# Table of mean nearest-neighbour distance and maximum zone-centre phonon frequency without LO shift for crystals of space group P4/mmm

This table gives calculated values of the mean nearest-neighbour distance and maximum zone-centre phonon frequency without LO shift for 16 crystals of space group P4/mmm. All values come from SevenNet-l3i5 calculations run in SevenNet.

| crystal | mean nearest-neighbour distance (Å) | max. phonon at Γ, no LO shift (cm⁻¹) |
|---|---|---|
| LaTiAl2O6 | 1.99 | 918.4 |
| Fe7NiN2 | 2.00 | 448.0 |
| Lu2MgTiO6 | 2.03 | 849.0 |
| Mn2GaNiN | 2.05 | 500.4 |
| SrCaFe2O6 | 2.09 | 496.7 |
| La2ZrNiO6 | 2.14 | 717.7 |
| Ba2LuAg3O6 | 2.24 | 674.9 |
| Ba3HfNb2O9 | 2.25 | 621.8 |
| Zr3HfN4 | 2.26 | 500.1 |
| Ni3RuSi8 | 2.35 | 384.3 |
| LaYGa2S6 | 2.54 | 360.7 |
| Ti2SnPbS6 | 2.57 | 406.2 |
| Ga2Ir | 2.59 | 268.9 |
| Fe3Pd2 | 2.60 | 352.7 |
| Al6WMo | 2.70 | 337.1 |
| IrRu | 2.71 | 166.1 |

As a tendency, a crystal with a higher maximum zone-centre phonon frequency without LO shift has a smaller mean nearest-neighbour distance. Not every pair fits. Take Ba2LuAg3O6 (maximum zone-centre phonon frequency without LO shift 674.9 cm⁻¹, mean nearest-neighbour distance 2.24 Å) and Fe7NiN2 (maximum zone-centre phonon frequency without LO shift 448.0 cm⁻¹, mean nearest-neighbour distance 2.00 Å): Ba2LuAg3O6 has the higher maximum zone-centre phonon frequency without LO shift, yet its mean nearest-neighbour distance is larger. Comparing Ba3HfNb2O9 with SrCaFe2O6 gives another case of this kind. Of the two, Ba3HfNb2O9 has the higher maximum zone-centre phonon frequency without LO shift (621.8 cm⁻¹, compared with 496.7 cm⁻¹), yet its mean nearest-neighbour distance (2.25 Å) is larger than that of SrCaFe2O6 (2.09 Å). With 2.71 Å, the mean nearest-neighbour distance of IrRu is the largest in this table. The mean nearest-neighbour distance of LaTiAl2O6, 1.99 Å, is the smallest.